### Calculated outward shift of the neighbours, maximum shift of a host atom and defect formation energy for point defects in crystals that contain gallium

Let's start with the table. It holds the outward shift of the neighbours, maximum shift of a host atom and defect formation energy of 15 point defects in crystals that contain gallium, all computed with PBEsol in VASP 6.6.1.

```
crystal      crystal structure                                                       defect  mean outward shift of neighbours (Å)  max. shift of a host atom (Å)  defect formation energy (eV)
Li3AlGa2O6                C2/m                          Al-on-Ga antisite, cell of 36 atoms                                 -0.06                           0.06                         -2.98
Ga8As7N                     R3             N-on-As antisite (site 2 of 3), cell of 32 atoms                                 -0.38                           0.45                         -0.06
AlGaAsN                   P3m1                                 As vacancy, cell of 35 atoms                                 -0.19                           0.44                          0.07
Ga7Pd3                   Im-3m                          Ga-on-Pd antisite, cell of 40 atoms                                  0.09                           0.17                          0.16
Al4Ga2As3P3                 Pm            Ga-on-Al antisite (site 1 of 4), cell of 24 atoms                                  0.00                           0.01                          0.32
Al6Ga                     C2/m                                 Ga vacancy, cell of 34 atoms                                 -0.07                           0.17                          0.56
Al2Ga2SbN3                  Pm            Sb-on-Ga antisite (next to 1 N), cell of 32 atoms                                 -0.10                           0.25                          0.74
AlGa7Au4                  Amm2                   Ga vacancy (site 2 of 5), cell of 23 atoms                                  0.01                           0.11                          1.22
GaBP2                      R3m                            P-on-B antisite, cell of 28 atoms                                  0.27                           0.38                          1.28
GaInAs2                    R3m  Ga-on-As antisite (next to 1 Ga and 3 In), cell of 28 atoms                                 -0.03                           0.11                          1.82
Al2GaAs3                  P3m1            As-on-Al antisite (site 2 of 2), cell of 24 atoms                                  0.12                           0.12                          2.16
Ga2In5P7                  Imm2                    P vacancy (site 1 of 4), cell of 27 atoms                                 -0.17                           0.50                          2.54
AlGa2In3P6                  Pm                    P vacancy (site 1 of 6), cell of 23 atoms                                 -0.23                           0.52                          2.61
AlGa3P4                   P3m1                    P vacancy (site 3 of 4), cell of 31 atoms                                 -0.15                           0.32                          3.29
Al5GaP6                     Pm                    P vacancy (site 6 of 6), cell of 23 atoms                                 -0.16                           0.42                          3.90
```

- The outward shift of the neighbours is largest for the P-on-B antisite in GaBP2 (0.27 Å) and smallest for the N-on-As antisite in Ga8As7N (-0.38 Å).
- If you sort by maximum shift of a host atom, the outward shift of the neighbours tends to drop as you go along. It is a tendency, not a strict rule.
- One pair that breaks the pattern is the P-on-B antisite in GaBP2 and the Al-on-Ga antisite in Li3AlGa2O6. The maximum shift of a host atom of the P-on-B antisite in GaBP2 is 0.38 Å and that of the Al-on-Ga antisite in Li3AlGa2O6 is 0.06 Å, yet the outward shift of the neighbours of the P-on-B antisite in GaBP2, 0.27 Å, is larger than the -0.06 Å of the Al-on-Ga antisite in Li3AlGa2O6.
- The Ga-on-Pd antisite in Ga7Pd3 and the Ga-on-As antisite in GaInAs2 break the pattern too. The Ga-on-Pd antisite in Ga7Pd3 has the larger maximum shift of a host atom of the two (0.17 Å against 0.11 Å), but its outward shift of the neighbours of 0.09 Å is larger than the -0.03 Å of the Ga-on-As antisite in GaInAs2.

These defect energies are for neutral defects, with atoms exchanged with the pure elements.